### Computed ionisation energy, band gap and mean nearest-neighbour distance in films with (100) faces

Here are the ionisation energy, band gap and mean nearest-neighbour distance I got for 11 films with (100) faces. All values were calculated in SIESTA 5.4.2 with LDA.

<table>
<tr><th>crystal</th><th>crystal structure</th><th>film</th><th>ionisation energy (eV)</th><th>band gap (eV)</th><th>mean nearest-neighbour distance (Å)</th></tr>
<tr><td>MgF2(100)</td><td>rutile</td><td>13.9 Å</td><td>9.397</td><td>6.39</td><td>1.9511</td></tr>
<tr><td>Y3P3S2O10(100)</td><td>–</td><td>10 Å, S at the surface</td><td>5.360</td><td>2.62</td><td>1.7226</td></tr>
<tr><td>HfTiO4(100)</td><td>I-4m2</td><td>5.8 Å</td><td>6.786</td><td>2.53</td><td>1.8759</td></tr>
<tr><td>Ga2O3(100)</td><td>C2/m</td><td>17.9 Å</td><td>7.356</td><td>2.29</td><td>1.8570</td></tr>
<tr><td>GeO2(100)</td><td>rutile</td><td>11.2 Å</td><td>8.512</td><td>1.84</td><td>1.8631</td></tr>
<tr><td>Cd3Br4F2(100)</td><td>I4/mmm</td><td>4.0 Å</td><td>6.294</td><td>1.60</td><td>2.3535</td></tr>
<tr><td>ZnHg2Te2Se(100)</td><td>Imm2</td><td>4.4 Å</td><td>5.410</td><td>1.59</td><td>2.5870</td></tr>
<tr><td>SnO2(100)</td><td>rutile</td><td>4.8 Å</td><td>8.104</td><td>1.55</td><td>2.0262</td></tr>
<tr><td>GaInTe5(100)</td><td>I-4</td><td>11.9 Å</td><td>5.280</td><td>0.79</td><td>2.6957</td></tr>
<tr><td>BaZnAsF(100)</td><td>P4/nmm</td><td>6.3 Å</td><td>3.483</td><td>0.74</td><td>2.4807</td></tr>
<tr><td>Pb2SeS(100)</td><td>P4/nmm</td><td>6.4 Å</td><td>4.602</td><td>0.38</td><td>2.7182</td></tr>
</table>

The band gap ranged from 0.38 eV for Pb2SeS(100) up to 6.39 eV for MgF2(100). There was a general tendency for a larger band gap to go with a smaller mean nearest-neighbour distance. MgF2(100) and Ga2O3(100) did not fit this. The band gap of MgF2(100) was larger (6.39 eV against 2.29 eV), but its mean nearest-neighbour distance was larger, 1.9511 Å against 1.8570 Å.